Calculated maximum shift of a host atom and outward shift of the neighbours of point defects in crystals that contain selenium

This table collects calculated maximum shift of a host atom and outward shift of the neighbours for 12 point defects in crystals that contain selenium, obtained with Stillinger-Weber as implemented in LAMMPS.

| crystal | crystal structure | defect | max. shift of a host atom (Å) | mean outward shift of neighbours (Å) |
|---|---|---|---|---|
| Zn6SeS5 | P3m1 | Zn vacancy (site 6 of 6), cell of 35 atoms | 0.332 | -0.33 |
| Zn2HgTe2Se | Cm | Hg-on-Se antisite, +4.5% biaxial strain in the (10-10) plane, cell of 24 atoms | 0.261 | 0.23 |
| Zn5CdSe2S4 | P3m1 | Cd-on-S antisite (site 4 of 4), cell of 36 atoms | 0.230 | 0.20 |
| Zn2HgSeS2 | P3m1 | Zn-on-Hg antisite (next to 1 S and 3 Se), cell of 36 atoms | 0.163 | -0.13 |
| CdSe | zinc blende | Cd-on-Se antisite, cell of 32 atoms | 0.161 | 0.16 |
| Cd5Te2SeS2 | R3m | S vacancy (site 2 of 2), cell of 29 atoms | 0.146 | 0.12 |
| Cd4TeSe2S | Pm | Cd vacancy (site 3 of 4), cell of 31 atoms | 0.139 | 0.01 |
| Zn4CdSe5 | R3m | Cd-on-Zn antisite (site 2 of 4), cell of 30 atoms | 0.131 | 0.11 |
| Zn3Cd3TeSe3S2 | P31m | Te-on-Se antisite, cell of 36 atoms | 0.130 | 0.12 |
| Zn2SeS | R3m | S-on-Se antisite, cell of 28 atoms | 0.073 | -0.07 |
| Zn4CdTe4Se | R3m | Cd-on-Te antisite (site 4 of 4), cell of 30 atoms | 0.062 | 0.04 |
| MoSeS | – | Se-on-S antisite, sheet, cell of 36 atoms | 0.041 | 0.02 |

The outward shift of the neighbours ranges from -0.33 Å for the Zn vacancy in Zn6SeS5 to 0.23 Å for the Hg-on-Se antisite in Zn2HgTe2Se. Sorting the entries by outward shift of the neighbours gives no recognizable pattern in the maximum shift of a host atom.